## Data set on crystals of space group C2/m that contain sulfur: density and volume per atom

For 16 crystals of space group C2/m that contain sulfur, the density and volume per atom were computed with PBE using VASP 6.6.1, and the results are collected in the following table. The mean atomic mass listed for each crystal is fixed by its formula rather than computed.

| crystal | density (g/cm³) | volume per atom (Å³) | mean atomic mass (u) |
|---|---|---|---|
| MnFeS2O8 | 3.434 | 12.21 | 25.24 |
| CoMo2S4 | 5.904 | 15.23 | 54.15 |
| Pb2SO5 | 6.603 | 16.55 | 65.81 |
| Mn2SeS | 5.037 | 18.21 | 55.23 |
| Ba2SO5 | 4.355 | 18.43 | 48.34 |
| NiP2S4 | 3.159 | 18.69 | 35.55 |
| Zn6Se5S | 5.984 | 18.94 | 68.27 |
| Al2S3 | 2.603 | 19.15 | 30.03 |
| Li2GePbS4 | 4.194 | 20.88 | 52.74 |
| Cd5SeS4 | 5.972 | 21.39 | 76.93 |
| HfTi2SnS8 | 4.068 | 22.09 | 54.12 |
| Cd2SeS | 6.217 | 22.43 | 83.96 |
| TaPb2AsS6 | 6.204 | 23.09 | 86.26 |
| LaLuTl2S4 | 6.379 | 27.69 | 106.36 |
| Rb2LaLuS4 | 4.423 | 28.77 | 76.63 |
| Pb6Se5S | 7.817 | 29.57 | 139.18 |

A broad positive relation between density and mean atomic mass is observed: a higher density mostly goes with a higher mean atomic mass. Compare Pb2SO5 and Cd5SeS4: the density is higher for Pb2SO5 (6.603 g/cm³ against 5.972 g/cm³), whereas the mean atomic mass of Pb2SO5 is lower (65.81 u against 76.93 u). This does not follow the tendency.

The volume per atom is 21.39 Å³ for Cd5SeS4 and 16.55 Å³ for Pb2SO5. This difference accounts for the lower density of Cd5SeS4, even though its atoms are heavier. The mean density is 6.205 g/cm³ among the 5 crystals that contain selenium and 4.666 g/cm³ among those that do not. The lowest density was calculated for Al2S3, 2.603 g/cm³, whereas Pb6Se5S reaches the highest density in the set, 7.817 g/cm³.